## Minimum optical phonon frequency and elastic constant C12 of crystals that contain ruthenium: calculated values

I calculated the minimum optical phonon frequency and elastic constant C12 of 14 crystals that contain ruthenium with MACE-MPA-0, using MACE 0.3.16, and the values are collected below.

| crystal | structure | min. optical phonon at Γ (cm⁻¹) | C12 (GPa) |
|---|---|---|---|
| TiTa2Ru3 | P4/mmm | 47.88 | 162.4 |
| Ta3NbRu4 | I4/mmm | 67.60 | 178.6 |
| PdPtRu2Si2 | P-6m2 | -119.70 | 375.6 |
| TiAlRu | I4mm | 157.38 | 111.5 |
| Ta2NbRu3 | P4/mmm | 51.54 | 129.4 |
| PtRu9 | P-6m2 | 51.25 | 202.2 |
| GdRu3Si2 | P6/mmm | 56.33 | 108.3 |
| Ru8Si7Ge | R3 | 118.69 | 113.0 |
| TiTa2RuPb4O12 | I4/mmm | -101.76 | 147.6 |
| RuO2 | rutile | 136.24 | 187.9 |
| AlCu2Ru | F-43m | 160.82 | 166.7 |
| MnNiRuGe | F-43m | 169.80 | 192.2 |
| CoRu7 | Im-3m | -223.95 | 309.9 |
| NbRu2PbO6 | P4/mmm | -279.82 | 101.8 |

Of all entries, MnNiRuGe shows the highest minimum optical phonon frequency, at 169.80 cm⁻¹, while the lowest minimum optical phonon frequency belongs to NbRu2PbO6, at -279.82 cm⁻¹. I find no clear link between the minimum optical phonon frequency and the elastic constant C12 in this set. Taking the 3 crystals that contain oxygen separately, I get a mean minimum optical phonon frequency of -81.78 cm⁻¹. The other crystals average 48.88 cm⁻¹.

Negative entries in the phonon table mark imaginary frequencies. They show that the structure is not stable in this form. The calculations say nothing about whether each of these crystals can actually be made. Some are known only on paper.